The table lists the elastic constant C13, bulk modulus and density of 9 crystals that contain iodine, all calculated with PET-MAD-S 1.6 in UPET 0.3.1.

| crystal | structure | C13 (GPa) | bulk modulus (GPa) | density (g/cm³) |
|---|---|---|---|---|
| CsKICl | R3m | 11 | 13 | 3.230 |
| LaSc2S4I | P4/mmm | 30 | 50 | 3.239 |
| Rb2CdI2Cl2 | I4/mmm | 9 | 17 | 3.977 |
| K2AgI3 | P-3m1 | 13 | 17 | 4.126 |
| BaSrI2F2 | R-3m | 6 | 16 | 4.462 |
| Na2CuSbI6 | P4/m | 16 | 24 | 4.508 |
| NaAgICl | P4/mmm | 14 | 30 | 4.574 |
| NaAgIBr | R3m | 20 | 27 | 4.988 |
| La2I3Br3 | P-6 | 26 | 27 | 5.279 |

Of all entries, LaSc2S4I shows the highest elastic constant C13 (30 GPa), while BaSrI2F2 shows the lowest (6 GPa). As a rule, the crystals with the higher elastic constant C13 also show the higher bulk modulus. NaAgIBr and NaAgICl run against this trend: NaAgIBr has the higher elastic constant C13 (20 GPa against 14 GPa), yet its bulk modulus is lower, 27 GPa against 30 GPa. Calculations of this kind do not show whether all of these crystals can be made, and some of them exist only on paper.